The band gaps of 10 crystals of space group Pa-3 were computed with LDA in the unnamed code. The table collects the results. The mean atomic mass needs no calculation. It follows from the formula.

```
crystal  band gap (eV)  mean atomic mass (u)
PtAs2              0.3                 115.0
PtSb2              0.0                 146.2
AuSb2              0.0                 146.8
CO2                6.8                  14.7
MgF2               7.1                  20.8
SnO2               1.1                  50.2
ZnSe2              0.7                  74.4
MgO2               4.1                  18.8
GeI4               1.5                 116.0
ZnO2               2.3                  32.5
```

Crystals with a higher mean atomic mass mostly have a smaller band gap. Compare GeI4 and ZnSe2. The mean atomic mass is 116.0 u for GeI4 and 74.4 u for ZnSe2. The band gap of GeI4, 1.5 eV, is nevertheless larger than that of ZnSe2, 0.7 eV.